Calculated band gap, ionisation energy and electron affinity for films that contain aluminium

Here we report the band gap, ionisation energy and electron affinity for 11 films that contain aluminium, all calculated with PBEsol using GPAW.

| crystal | crystal structure | film | band gap (eV) | ionisation energy (eV) | electron affinity (eV) |
|---|---|---|---|---|---|
| AlAgS2(110) | I-42d | 4.0 Å | 2.66 | 6.3 | 3.67 |
| AlGa3O6(100) | – | 12 Å, Al at the surface | 2.47 | 6.9 | 4.45 |
| Al3In2AsP4(100) | Imm2 | 4.0 Å | 2.00 | 5.8 | 3.75 |
| AlP(110) | – | 10 Å, P at the surface | 0.90 | 5.7 | 4.81 |
| Al2AsP(11-20) | R3m | 17.7 Å | 0.90 | 5.5 | 4.58 |
| Al2BAs3(11-20) | P3m1 | 7.6 Å | 0.77 | 5.2 | 4.44 |
| Al2PN(11-20) | R3m | 8.6 Å | 0.61 | 5.0 | 4.38 |
| Al2InP3(11-20) | P3m1 | 5.9 Å | 0.51 | 5.5 | 5.03 |
| AlInB2Sb4(010) | Cm | 8.1 Å | 0.32 | 4.7 | 4.38 |
| Al2CdSnSb4(010) | Cm | 9.0 Å | 0.32 | 4.8 | 4.43 |
| AlGaInAs3(010) | Imm2 | 6.2 Å | 0.16 | 5.0 | 4.86 |

A larger band gap generally goes with a higher ionisation energy in this table. Al2BAs3(11-20) and Al2InP3(11-20) run against this tendency: Al2BAs3(11-20) has the larger band gap (0.77 eV against 0.51 eV), yet its ionisation energy is lower (5.2 eV against 5.5 eV). AlInB2Sb4(010) shows the lowest ionisation energy (4.7 eV), while AlGa3O6(100) shows the highest (6.9 eV).